Calculated mean nearest-neighbour distance, density and formation energy of crystals of space group P3m1 that contain ruthenium

Using PET-OMat-S as implemented in UPET 0.3.1, the mean nearest-neighbour distance, density and formation energy were computed for 7 crystals of space group P3m1 that contain ruthenium. The table summarizes these values.

| crystal | mean nearest-neighbour distance (Å) | density (g/cm³) | formation energy (eV/atom) |
|---|---|---|---|
| VCoRuSi6 | 2.376 | 4.87 | -0.27 |
| Al6CoRu3 | 2.488 | 5.73 | -0.42 |
| Ru2SiGe3 | 2.461 | 7.19 | 0.16 |
| NiCuRu | 2.533 | 10.01 | 0.17 |
| CoRh3Ru2 | 2.625 | 11.68 | 0.07 |
| TaNbRu9W | 2.723 | 12.90 | -0.11 |
| NiIrRu | 2.604 | 14.71 | 0.07 |

The largest mean nearest-neighbour distance in the table belongs to TaNbRu9W (2.723 Å), while VCoRuSi6 has the smallest (2.376 Å). Crystals with a higher density tend to have a larger mean nearest-neighbour distance as well, although the relation is not strict. A case that does not fit is that of Ru2SiGe3 and Al6CoRu3. The density is 7.19 g/cm³ for Ru2SiGe3 and 5.73 g/cm³ for Al6CoRu3, and the mean nearest-neighbour distance is 2.461 Å and 2.488 Å, so the crystal with the higher density here has the smaller mean nearest-neighbour distance.